### Exercise on crystals that contain zinc: effective electron mass and formation energy

For this exercise we calculated the effective electron mass and formation energy of 8 crystals that contain zinc with r2SCAN, using GPAW, and collected the results in the table. The mean atomic mass in the table is not a result of the calculations. It follows from the formula alone.

```
crystal         structure  mean atomic mass (u)  electron mass (mₑ)  formation energy (eV/atom)
Zn4TeSe2S            P3m1                 72.39               0.144                     -0.7773
ZnCd5SeS5              Cm                 72.23               0.150                     -0.8253
ZnBe2Br6             C222                 62.54               0.469                     -1.0987
ZnCd3Se4               Pc                 89.81               0.103                     -0.7700
ZnCdBi4O12             Pm                 66.98               0.334                     -0.9210
MgZnO2                 Cm                 30.42               0.298                     -2.2441
ZnCdHg2Te4           Pmm2                136.17               0.040                     -0.3883
ZnBe5Cd3Hg3S12       P31m                 59.76               0.213                     -0.7359
```

Compare the effective electron mass with the formation energy: where the first is larger, the second is usually lower. Compare ZnBe5Cd3Hg3S12 with Zn4TeSe2S. Although ZnBe5Cd3Hg3S12 has the larger effective electron mass of the two (0.213 mₑ against 0.144 mₑ), its formation energy of -0.7359 eV/atom is higher than the -0.7773 eV/atom of Zn4TeSe2S. No crystal in the table exceeds ZnCdHg2Te4 in formation energy (-0.3883 eV/atom), and none falls below MgZnO2 (-2.2441 eV/atom). Among the crystals that contain cadmium, 5 in number, the formation energy averages -0.7281 eV/atom. The other crystals average -1.3734 eV/atom.